**Crystals that contain hafnium: bulk modulus and elastic constant C44**

Listed here are 10 crystals that contain hafnium with their bulk modulus and elastic constant C44, as calculated with r2SCAN in VASP.

```
crystal    structure  bulk modulus (GPa)  C44 (GPa)
HfAl          P4/mmm               119.1        108
HfAs       rock salt               137.3         39
HfCo       CsCl type               153.7         82
HfB        rock salt               179.1         60
HfMnIrGe       F-43m               224.1         87
HfIr          P4/mmm               224.5         73
ZrHfC2        P4/mmm               241.3        178
Hf2SiN4       spinel               256.7        165
Hf4C3N         Pm-3m               264.8        201
HfIr3     Cu3Au type               304.5        224
```

I see a general tendency for the elastic constant C44 to be higher in crystals whose bulk modulus is higher. The tendency does not hold for HfB and HfAl: with 179.1 GPa the bulk modulus of HfB is higher than the 119.1 GPa of HfAl, while the elastic constant C44 of HfB, 60 GPa, is lower than that of HfAl, 108 GPa. The elastic constant C44 ranges from 39 GPa for HfAs to 224 GPa for HfIr3.